# Table of band gaps for crystals of space group P6_3/mmc

The table lists the band gaps of 10 crystals of space group P6_3/mmc, calculated with r2SCAN in the unnamed plane-wave code. These calculations use structures that had already been relaxed with PBE. Unlike the other columns, the mean atomic mass comes from the formula alone and was not calculated.

```
crystal  band gap (eV)  mean atomic mass (u)
AlAgO2           1.819                    42
CoAgO2           1.061                    50
GaAgO2           0.995                    52
InAgO2           0.629                    64
BaHfS3           0.477                    82
Ni3W2Si          0.000                    95
TiGe             0.000                    60
HfOs2            0.000                   186
Co3Mo            0.000                    68
Co3W             0.000                    90
```

The band gap drops steadily down the group, as the series AlAgO2 1.819 eV, GaAgO2 0.995 eV, InAgO2 0.629 eV shows. The mean atomic mass mostly runs against the band gap: crystals with a larger band gap generally show a lower mean atomic mass. An exception can be seen in BaHfS3 and TiGe. With a band gap of 0.477 eV against 0.000 eV, BaHfS3 has the larger band gap, and still its mean atomic mass is higher: 82 u against 60 u for TiGe.